For 17 films that contain titanium, the table lists surface energy and minimum direct gap. These are calculated values, obtained with PBE in Quantum ESPRESSO.

```
crystal         crystal structure    film  surface energy (J/m²)  minimum direct gap (eV)
TiSnSe4(110)                 Imma   5.3 Å                  0.195                     0.62
Ti2SiTe6(010)                C2/m   7.3 Å                  0.309                     0.45
Ba2TiO4(001)               I4/mmm  20.2 Å                  0.336                     1.97
TiGe2O6(001)                   C2  11.7 Å                  0.382                     4.07
HfTiO4(001)                  C2/m  13.1 Å                  0.464                     3.28
TiGeO4(100)               P-42_1m   9.1 Å                  0.614                     2.10
CaTi2O5(010)                 Pmmn   5.9 Å                  0.642                     3.69
ZrTi3O8(100)                 Cmmm   9.9 Å                  0.746                     1.55
SrCaTi2O6(100)              I-42m  10.9 Å                  0.810                     2.63
Ti2O3(100)                   Pnma   3.9 Å                  0.934                     0.57
TiSnO4(100)                  Cmmm  10.0 Å                  1.027                     1.04
TiO2(100)                    Pbcn   6.9 Å                  1.048                     2.53
TiSiO4(010)                  Cmmm   9.5 Å                  1.094                     0.62
MgTi2O5(001)                 Cmcm   5.1 Å                  1.134                     3.07
Ti2N2O(010)                Cmc2_1   9.1 Å                  1.325                     2.03
MgTiN2(001)                  Pnma   7.1 Å                  1.347                     1.69
TiSi3C4(11-20)               P3m1   6.3 Å                  2.143                     1.10
```

The minimum direct gap ranges from 0.45 eV for Ti2SiTe6(010) up to 4.07 eV for TiGe2O6(001). The surface energy and the minimum direct gap seem to vary quite independently of each other in these crystals. If you take the 3 crystals that contain silicon, their mean minimum direct gap comes to 0.72 eV, against 2.20 eV for the remainder.